I ran r2SCAN+rVV10 calculations in VASP for 10 crystals of four elements, and the table gives their effective electron mass and band gap. I took the structures from an earlier relaxation with rev-vdW-DF2.

```
crystal	structure	electron mass (mₑ)	band gap (eV)
ScGe2SbTe5	P3m1	0.2	0.35
AlGaB2N4	P3m1	0.4	0.39
Ca2TaBiO6	Pmm2	2.1	1.72
Sr2Pb2SO3	Fmm2	0.4	0.84
W2Mo2TeSe7	P3m1	0.8	0.72
Sr2TaBiO6	Pmm2	2.5	1.99
SnBiSbTe4	R3m	0.2	0.40
Ge3SnTe2Se2	Pm	0.2	0.39
Ge3SnSe3S	R3m	0.2	0.37
Pb4TeSe2S	Pm	0.1	0.34
```

Crystals with a larger band gap mostly have a larger effective electron mass as well. An exception to this is SnBiSbTe4. Its band gap (0.40 eV) is larger than that of AlGaB2N4 (0.39 eV), yet its effective electron mass (0.2 mₑ) is smaller than the 0.4 mₑ of AlGaB2N4.